Films that contain nickel: work function and density of states near the Fermi level

The table lists 10 films that contain nickel. For each one it gives the work function and density of states near the Fermi level. All values were calculated with PBE in SIESTA.

```
crystal           crystal structure                     film  work function (eV)  DOS within 0.2 eV of the Fermi level (states/eV per atom)
Ni2Pd(111)                        –  12 Å, Pd at the surface                5.20                                                       1.48
NiPt(110)                    P4/mmm                   15.4 Å                4.96                                                       1.53
Ni2SiGe(010)                 Pmn2_1                   16.0 Å                4.49                                                       0.44
Fe3NiSi4(001)                     –   9 Å, Ni at the surface                4.44                                                       0.63
FeNiPtMo(110)                  P4mm                    5.7 Å                4.43                                                       0.99
Ti3Ni2IrGe6(110)                  –  10 Å, Ir at the surface                4.40                                                       0.63
NiSi(001)                         –   8 Å, Si at the surface                4.35                                                       0.52
NiGe(010)                         –  10 Å, Ni at the surface                4.35                                                       0.42
NiPdSiGe(100)                Pmn2_1                    6.7 Å                4.35                                                       0.39
NiRuGe2(100)                   P2_1                    9.5 Å                4.30                                                       0.56
```

NiPt(110) has the highest density of states near the Fermi level in the table, with 1.53 states/eV per atom. NiPdSiGe(100) has the lowest density of states near the Fermi level, with 0.39 states/eV per atom. As a rule, a larger work function comes with a higher density of states near the Fermi level. There may be exceptions. Compare Ni2SiGe(010) (work function 4.49 eV, density of states near the Fermi level 0.44 states/eV per atom) with Ti3Ni2IrGe6(110) (work function 4.40 eV, density of states near the Fermi level 0.63 states/eV per atom). Ni2SiGe(010) has the larger work function, yet the lower density of states near the Fermi level. There is a further exception. NiGe(010) has a larger work function than NiRuGe2(100), 4.35 eV against 4.30 eV. Its density of states near the Fermi level, however, is lower. The values are 0.42 states/eV per atom for NiGe(010) and 0.56 states/eV per atom for NiRuGe2(100). Group the crystals by whether they contain germanium. The 5 that do have a mean density of states near the Fermi level of 0.49 states/eV per atom. Those that do not have a mean of 1.03 states/eV per atom.